**Computed ionisation energy, minimum direct gap, electron affinity and surface energy of selected films that contain tin**

The table lists the ionisation energy, minimum direct gap, electron affinity and surface energy of 7 films that contain tin, calculated with LDA in GPAW.

| crystal | crystal structure | film | ionisation energy (eV) | minimum direct gap (eV) | electron affinity (eV) | surface energy (J/m²) |
|---|---|---|---|---|---|---|
| GeSnTe2(010) | Cm | 8.5 Å | 4.68 | 0.5 | 4.2 | 0.4 |
| SnSiO4(010) | Cmmm | 12.8 Å | 7.57 | 1.7 | 5.9 | 1.5 |
| ZnSnO3(001) | C2/m | 11.6 Å | 8.05 | 1.8 | 6.3 | 0.9 |
| HfSnS3(010) | Pnma | 3.7 Å | 6.40 | 2.0 | 4.5 | 0.5 |
| Sr2TiSnO6(100) | I4/m | 11.1 Å | 6.61 | 2.7 | 3.9 | 1.3 |
| SnF2(111) | fluorite | 16.7 Å | 5.61 | 3.1 | 2.6 | 0.2 |
| MgSnO3(0001) | R-3 | 13.9 Å | 6.31 | 3.2 | 3.2 | 1.1 |

MgSnO3(0001) has the largest minimum direct gap in the table (3.2 eV), and GeSnTe2(010) has the smallest minimum direct gap (0.5 eV). A larger electron affinity mostly goes with a smaller minimum direct gap in this table. ZnSnO3(001) runs against this: its electron affinity is larger than that of GeSnTe2(010) (6.3 eV against 4.2 eV), yet its minimum direct gap is larger (1.8 eV against 0.5 eV).